The effective electron mass and band gap of 10 crystals of four elements are tabulated below. I obtained them from calculations with WC, carried out in SIESTA 5.4.2. I did not relax the structures in this step. They had been relaxed with HSE06 beforehand. The mean atomic mass in the table is not a calculated result. It follows directly from the chemical formula.

| crystal | mean atomic mass (u) | electron mass (mₑ) | band gap (eV) |
|---|---|---|---|
| Mg2Zn3TeSe4 (R3m) | 68.8 | 0.116 | 0.6 |
| MgCu2GeSe4 (I-4) | 67.5 | 0.068 | 0.3 |
| GaInAg2O4 (P2/c) | 58.0 | 0.291 | 0.4 |
| CdCu2GeS4 (P1) | 55.0 | 0.108 | 0.4 |
| BaHfAl2O6 (R32) | 46.6 | 0.550 | 3.2 |
| ScZrTaO6 (P4_2nm) | 45.9 | 1.351 | 3.2 |
| LaYSi2O7 (C2/c) | 36.0 | 0.587 | 4.6 |
| LaYSi2O7 (C2/m) | 36.0 | 0.652 | 4.6 |
| Zn4SiGeO8 (I-4) | 35.0 | 0.291 | 2.4 |
| BaTiAl2O6 (R32) | 33.5 | 0.980 | 1.7 |

No crystal in the table exceeds ScZrTaO6 in effective electron mass (1.351 mₑ), and none falls below MgCu2GeSe4 (0.068 mₑ). The data show a positive link between effective electron mass and band gap, although some crystals may not follow it.

I find that BaTiAl2O6 and BaHfAl2O6 break the tendency. BaTiAl2O6 has the larger effective electron mass (0.980 mₑ to 0.550 mₑ), while its band gap, 1.7 eV, is smaller than that of BaHfAl2O6, 3.2 eV. Mean effective electron mass: 0.672 mₑ for the 7 crystals that contain oxygen, 0.097 mₑ for the others. These calculations do not show whether all of these crystals can be made. Some of them exist only on paper.